The band gap and effective electron mass of crystals that contain lanthanum

For this report, the band gap and effective electron mass of 6 crystals that contain lanthanum were calculated with PBE using Quantum ESPRESSO 7.5, and the results are collected in the following table. Before these calculations, the structures of the crystals had been relaxed with a different method, r2SCAN. While the other values come from the calculations, the mean atomic mass is fixed by the formula of each crystal.

| crystal | structure | mean atomic mass (u) | band gap (eV) | electron mass (mₑ) |
|---|---|---|---|---|
| LaNbPb2O6 | Pmm2 | 74.2 | 1.919 | 0.410 |
| LaAgO2 | R-3m | 69.7 | 2.961 | 0.747 |
| LaScAg2O4 | P2/m | 58.0 | 2.450 | 0.677 |
| LaScTa2O8 | P2 | 56.1 | 4.021 | 2.418 |
| La2ScAlO6 | I4/m | 44.6 | 3.551 | 0.685 |
| La2ScAlO6 | P4/mmm | 44.6 | 2.957 | 0.594 |

- At 2.418 mₑ, the effective electron mass of LaScTa2O8 is the largest in the table, whereas LaNbPb2O6 has the smallest effective electron mass, with 0.410 mₑ.
- Crystals with a larger band gap tend to have a larger effective electron mass as well, although this is a general tendency and not a strict rule.
- One exception can be seen when comparing La2ScAlO6 (I4/m) with LaAgO2. Although La2ScAlO6 (I4/m) has the larger band gap (3.551 eV against 2.961 eV), its effective electron mass of 0.685 mₑ is smaller than that of LaAgO2, which is 0.747 mₑ.

This type of calculation does not reveal whether each of these crystals can be made, and some of them have only been proposed on paper.